The table below lists the change in volume per atom, distance to the site's neighbours and gap between filled and empty levels of 11 point defects in crystals that contain oxygen, all of which I calculated with PBE in the unnamed plane-wave code.

```
crystal      crystal structure                      defect  change in volume (%)  mean distance to neighbours (Å)  gap between filled and empty levels (eV)
SrWO4                 I4_1/amd                       25% V                  −1.1                           1.7220                                     0.130
MgZn2O3                   P3m1  Cu-doped, cell of 36 atoms                   0.0                           2.0061                                     0.000
ZrTiPb2O6                 Pmm2  Hf-doped, cell of 40 atoms                  −0.7                           2.0576                                     2.396
Ca2In2O5                  Ima2  Sn-doped, cell of 36 atoms                   0.6                           2.0588                                     0.000
In4SiGe3O14               R-3m  Sn-doped, cell of 44 atoms                   2.2                           2.0753                                     1.047
Mg4CdO5                   I4/m  Cu-doped, cell of 40 atoms                  −2.0                           2.1877                                     0.458
MgTiO3                     R-3  Li-doped, cell of 40 atoms                   0.2                           2.1913                                     0.000
Mg3Zn2O5                  R-3m  Sb-doped, cell of 40 atoms                   5.4                           2.2810                                     0.000
PbTiO3                    I4/m  In-doped, cell of 40 atoms                  −0.6                           2.3411                                     0.470
MgZnW2O8                    P2  Cl-doped, cell of 24 atoms                   6.0                           2.3815                                     0.524
Ca4P2O                  I4/mmm  Cl-doped, cell of 35 atoms                   4.8                           2.5365                                     0.000
```

The 3 crystals that contain titanium have a mean gap between filled and empty levels of 0.955 eV. The others average 0.270 eV. Sorting the crystals by change in volume per atom brings no clear order into their gap between filled and empty levels.